# Computed density of states near the Fermi level, degree of spin polarisation near the Fermi level and maximum atomic spin moment across crystals of space group I4/mmm

Calculated values of density of states near the Fermi level, degree of spin polarisation near the Fermi level and maximum atomic spin moment are given for 7 crystals of space group I4/mmm. The calculations used revPBE in FLEUR MaX-R8.1. Each structure had first been relaxed with PBEsol.

```
crystal  DOS within 0.2 eV of the Fermi level (states/eV per atom)  degree of spin polarisation (%)  max. spin moment of an atom (μB)
MnAu2                                                          0.3                             0.58                             3.890
CaCo2P2                                                        0.5                            30.59                             0.549
Fe3Co2                                                         0.6                            54.02                             2.770
Mn3Ga                                                          0.8                            49.87                             2.651
Ce2AsO2                                                        1.6                            96.71                             0.502
Ce2SbO2                                                        1.7                            95.18                             0.519
Ce2BiO2                                                        1.9                            89.19                             0.557
```

Of all the entries, Ce2AsO2 has the highest degree of spin polarisation near the Fermi level, at 96.71 %. The lowest degree of spin polarisation near the Fermi level, 0.58 %, is found for MnAu2. Where the density of states near the Fermi level is higher, the degree of spin polarisation near the Fermi level is mostly higher too. For Ce2BiO2 and Ce2AsO2 the order is different: Ce2BiO2 has the higher density of states near the Fermi level (1.9 states/eV per atom versus 1.6 states/eV per atom), while its degree of spin polarisation near the Fermi level (89.19 %) is lower than that of Ce2AsO2 (96.71 %).